**Computed volume per atom, elastic constant C11 and elastic constant C44 for a set of crystals of space group I-4m2**

For each of 11 crystals of space group I-4m2, the table gives the volume per atom, elastic constant C11 and elastic constant C44 as calculated with PET-OMat-S in UPET 0.3.1.

| crystal | volume per atom (Å³) | C11 (GPa) | C44 (GPa) |
|---|---|---|---|
| Si4GeC5 | 10.8 | 461.3 | 216 |
| Si4SnC5 | 11.5 | 423.1 | 182 |
| CaMnFeP2 | 14.7 | 236.0 | 85 |
| Li2CoCuO4 | 8.6 | 213.5 | 82 |
| ZrPdRuSi2 | 15.7 | 267.9 | 73 |
| LaCoCuGe2 | 17.9 | 170.2 | 61 |
| Ti2NiSi | 14.1 | 81.5 | 44 |
| SrZnPdGe2 | 20.3 | 107.4 | 34 |
| Ga2InSb3 | 32.1 | 72.8 | 30 |
| Mg2HgSe2S | 26.8 | 75.0 | 24 |
| Al2InSb2N | 22.9 | 54.6 | 20 |

Of the crystals listed, Si4GeC5 has the highest elastic constant C11 (461.3 GPa) and Al2InSb2N the lowest (54.6 GPa). The table shows a broad positive relation between elastic constant C11 and elastic constant C44: a higher elastic constant C11 usually accompanies a higher elastic constant C44. The trend does not hold for ZrPdRuSi2 relative to CaMnFeP2: elastic constant C11 267.9 GPa against 236.0 GPa, elastic constant C44 73 GPa against 85 GPa. The crystal with the higher elastic constant C11 thus has the lower elastic constant C44.